For 19 films that contain boron, the work function, surface energy and band gap were calculated with LDA, using CP2K 2026.2. The results are collected in the table that follows.

| crystal | crystal structure | film | work function (eV) | surface energy (J/m²) | band gap (eV) |
|---|---|---|---|---|---|
| ZrB12(001) | Fm-3m | 11.1 Å | 5.53 | 4.17 | 0.000 |
| CoB(001) | Pnma | 5.8 Å | 5.30 | 3.79 | 0.000 |
| B6P(10-11) | R-3m | 9.5 Å | 5.93 | 3.68 | 0.000 |
| Co2MoB4(100) | Immm | 6.0 Å | 5.53 | 3.60 | 0.000 |
| FeB(001) | Pnma | 7.9 Å | 4.95 | 3.54 | 0.000 |
| Ni2B(100) | I4/mcm | 9.8 Å | 4.55 | 3.41 | 0.000 |
| Fe3CoB2(110) | Fmm2 | 5.3 Å | 4.44 | 3.37 | 0.000 |
| MoB(110) | I4_1/amd | 4.4 Å | 5.30 | 3.29 | 0.000 |
| AlMoB(001) | Cmcm | 6.2 Å | 4.72 | 3.24 | 0.000 |
| LaB6(110) | Pm-3m | 8.8 Å | 5.30 | 3.18 | 0.000 |
| NiB(001) | Cmcm | 10.4 Å | 5.43 | 3.07 | 0.000 |
| LaCo2B2(100) | I4/mmm | 7.1 Å | 4.24 | 2.62 | 0.000 |
| BP(110) | zinc blende | 4.8 Å | 6.01 | 2.43 | 0.000 |
| B2PN(11-20) | R3m | 4.3 Å | 5.74 | 1.36 | 0.000 |
| CaGeBP(100) | P4/nmm | 10.0 Å | 3.89 | 0.83 | 0.000 |
| B6AsP2N3(10-10) | P31m | 4.3 Å | 5.46 | 0.75 | 0.000 |
| Ga2BSb2As(100) | Imm2 | 5.9 Å | 4.87 | 0.68 | 0.000 |
| AlBSb2(11-20) | R3m | 6.1 Å | 4.19 | 0.57 | 0.000 |
| ScBSe3(100) | I-4m2 | 7.2 Å | 5.70 | 0.52 | 0.000 |

Among these crystals, ZrB12(001) has the highest surface energy, at 4.17 J/m², and ScBSe3(100) the lowest, at 0.52 J/m². Within this set, work function and surface energy vary without an evident link. Similar work functions of 5.53 eV and 5.46 eV conceal a clear difference in surface energy between ZrB12(001) and B6AsP2N3(10-10): 4.17 J/m² compared with 0.75 J/m².